**Worked example with crystals of space group C2/c and their volume per atom and formation energy**

Each row of the table below is one of 8 crystals of space group C2/c. The columns give the volume per atom and formation energy, which we calculated with PBE+U in VASP.

| crystal | volume per atom (Å³) | formation energy (eV/atom) |
|---|---|---|
| NaVMo2O8 | 11.9 | -2.198 |
| NiBiO2F2 | 13.3 | -1.780 |
| CaMnInF7 | 15.4 | -3.210 |
| SrFeGe2O6 | 13.3 | -2.336 |
| Co2S3O8 | 15.1 | -1.496 |
| Li4VCrO6 | 8.8 | -2.410 |
| Nb2Co3O8 | 12.8 | -2.244 |
| NaV2PbF9 | 14.1 | -3.092 |

- The volume per atom was largest for CaMnInF7 at 15.4 Å³ and smallest for Li4VCrO6 at 8.8 Å³.
- Sorting the crystals by formation energy did not put the volume per atom in any clear order.
- We split the table into two groups. The 3 crystals that contain vanadium had a mean volume per atom of 11.6 Å³, and the rest had a mean of 14.0 Å³.